## Crystals of space group P4/mmm, calculated band gaps

For 10 crystals of space group P4/mmm, the band gaps were calculated at the HSE06@PBE level in GPAW. The results are tabulated below. Before these calculations, all structures were relaxed with PBEsol. The mean atomic mass column was taken from the formula, not from the calculations.

| crystal | band gap (eV) | mean atomic mass (u) |
|---|---|---|
| CsNaPb2Br6 | 2.147 | 105 |
| Rb2PdBr4 | 2.744 | 85 |
| Ba2TaAlO6 | 2.777 | 58 |
| Sr2TaAlO6 | 3.019 | 48 |
| Ba2NaTlI6 | 3.204 | 126 |
| K3TaNb2O9 | 3.440 | 42 |
| Ca2TaAlO6 | 3.595 | 38 |
| SrPbF4 | 5.590 | 62 |
| RbKF2 | 7.848 | 41 |
| SrCaF4 | 9.155 | 34 |

Of all entries, SrCaF4 had the largest band gap (9.155 eV) and CsNaPb2Br6 the smallest (2.147 eV). Crystals with a larger band gap generally had a lower mean atomic mass. Against the tendency, Ba2NaTlI6 shows a larger band gap than Rb2PdBr4 (3.204 eV vs. 2.744 eV), while its mean atomic mass is higher (126 u vs. 85 u). The tendency likewise did not hold for SrPbF4 and Sr2TaAlO6. The band gap of SrPbF4 was larger at 5.590 eV, compared with 3.019 eV for Sr2TaAlO6, while its mean atomic mass was higher, at 62 u compared with 48 u. Replacing one element by the next one down its group lowered the band gap each time (Ca2TaAlO6 3.595 eV, Sr2TaAlO6 3.019 eV, Ba2TaAlO6 2.777 eV).